Point defects in crystals that contain iron: outward shift of the neighbours and maximum shift of a host atom

Below are outward shift of the neighbours and maximum shift of a host atom of 18 point defects in crystals that contain iron, all computed with PBEsol in the unnamed code.

```
crystal     crystal structure                                                     defect  mean outward shift of neighbours (Å)  max. shift of a host atom (Å)
Al2Fe                    Fddd                               Al vacancy, cell of 47 atoms                                −0.084                           0.28
FePI                   Pmn2_1                               Fe vacancy, cell of 23 atoms                                 0.229                           0.28
NbFeF6                  Fm-3m                               Nb vacancy, cell of 31 atoms                                 0.267                           0.27
FeSb2                  I4/mcm                        Fe-on-Sb antisite, cell of 24 atoms                                −0.065                           0.22
Li3FeCo2O6               C2/m  O vacancy (next to 1 Co, 2 Fe and 3 Li), cell of 35 atoms                                 0.018                           0.16
Mn2FeCuO6                  R3                               Cu vacancy, cell of 39 atoms                                 0.051                           0.13
LuFe2             cubic Laves                        Lu-on-Fe antisite, cell of 24 atoms                                 0.113                           0.11
TaFePb2O6               Fm-3m                        Fe-on-Ta antisite, cell of 40 atoms                                −0.058                           0.11
ZnFe2HgSb4              P-3m1                        Zn-on-Hg antisite, cell of 48 atoms                                −0.085                           0.10
FeNi2Pt                  Cmmm                               Pt vacancy, cell of 31 atoms                                −0.063                           0.10
FeP                      Pnma                               Fe vacancy, cell of 31 atoms                                −0.029                           0.09
FeNiB2                  I-4m2                  B vacancy (site 2 of 2), cell of 31 atoms                                −0.083                           0.09
FeCu2Se2S                P3m1          Fe-on-Cu antisite (next to 4 S), cell of 36 atoms                                −0.048                           0.08
FeCo2NiB2                  Cm                               Fe vacancy, cell of 35 atoms                                −0.036                           0.08
FeTe2                    Pnnm                               Fe vacancy, cell of 23 atoms                                 0.021                           0.05
FeCoB                    Fmmm                                B vacancy, cell of 35 atoms                                −0.014                           0.04
Cr2FeS4                spinel                        Fe-on-Cr antisite, cell of 28 atoms                                −0.007                           0.04
Zr2Fe                  I4/mcm                               Fe vacancy, cell of 23 atoms                                 0.021                           0.03
```

- Outward shift of the neighbours ranges from −0.085 Å for the Zn-on-Hg antisite in ZnFe2HgSb4 to 0.267 Å for the Nb vacancy in NbFeF6.
- Here outward shift of the neighbours says little about maximum shift of a host atom.
- The outward shift of the neighbours of the Al vacancy in Al2Fe (−0.084 Å) is close to that of the Zn-on-Hg antisite in ZnFe2HgSb4 (−0.085 Å). Their maximum shifts of a host atom, 0.28 Å and 0.10 Å, are not.